Computed density of states near the Fermi level and Fermi velocity for elemental crystals

Here are 11 elemental crystals, each with its density of states near the Fermi level and Fermi velocity as calculated using WC in FLEUR. The crystal structures had already been relaxed with PBE before these calculations were made.

| crystal | structure | DOS within 0.2 eV of the Fermi level (states/eV per atom) | mean Fermi velocity (×10⁵ m/s) |
|---|---|---|---|
| Sm | R-3m | 7.738 | 0.61 |
| Ti | bcc | 2.310 | 2.96 |
| Y | hcp | 1.991 | 2.56 |
| V | bcc | 1.793 | 3.92 |
| Co | fcc | 1.190 | 3.68 |
| Ru | fcc | 1.106 | 6.63 |
| Te | Pm-3m | 0.575 | 15.65 |
| Li | bcc | 0.477 | 8.42 |
| Na | bcc | 0.461 | 10.66 |
| Si | I4_1/amd | 0.365 | 12.56 |
| Ag | bcc | 0.290 | 13.59 |

Of all the crystals here, Sm has the highest density of states near the Fermi level, at 7.738 states/eV per atom, and Ag the lowest density of states near the Fermi level, at 0.290 states/eV per atom. On the whole, crystals with a higher Fermi velocity have a lower density of states near the Fermi level, though the rule is not strict. The comparison of Te with Na goes against the trend. With 15.65 ×10⁵ m/s to 10.66 ×10⁵ m/s, Te has the higher Fermi velocity, but with 0.575 states/eV per atom to 0.461 states/eV per atom, its density of states near the Fermi level is the higher of the two.